## Point defects in crystals that contain zirconium: change in volume per atom, distance to the site's neighbours, maximum gap near the Fermi level and maximum atomic spin moment

The values in the table are not measured but calculated: change in volume per atom, distance to the site's neighbours, maximum gap near the Fermi level and maximum atomic spin moment for 7 point defects in crystals that contain zirconium, obtained with PBEsol in VASP.

| crystal | crystal structure | defect | change in volume (%) | mean distance to neighbours (Å) | max. gap near the Fermi level (eV) | max. spin moment of an atom (μB) |
|---|---|---|---|---|---|---|
| ZrHfGe2O8 | P422 | Y-doped, cell of 48 atoms | 1.4 | 2.309 | 3.66 | 0.04 |
| ZrO2 | P4_2/nmc | Ag-doped, cell of 24 atoms | 1.4 | 2.071 | 2.90 | 0.27 |
| Zr2HfTiO8 | P2 | 4.17% As | 1.6 | 2.554 | 1.29 | 0.32 |
| ZrTiO4 | C2/m | N-doped, cell of 36 atoms | 0.3 | 2.032 | 1.59 | 0.46 |
| NaLaZr2O6 | Imm2 | N-doped, cell of 30 atoms | 0.7 | 2.136 | 2.36 | 0.51 |
| CaZrTa2O8 | C2 | W-doped, cell of 24 atoms | 0.0 | 1.893 | 2.72 | 0.67 |
| ZrCoBi | half-Heusler | 12.5% Fe | 0.3 | 2.660 | 0.68 | 0.85 |

The change in volume per atom ranges from 0.0 % for W-doped CaZrTa2O8 up to 1.6 % for Zr2HfTiO8 with 4.17% As. Crystals with a larger change in volume per atom mostly have a smaller maximum atomic spin moment. Not every pair follows this. Although Zr2HfTiO8 with 4.17% As has a larger change in volume per atom than Y-doped ZrHfGe2O8 (1.6 % against 1.4 %), its maximum atomic spin moment is larger (0.32 μB against 0.04 μB).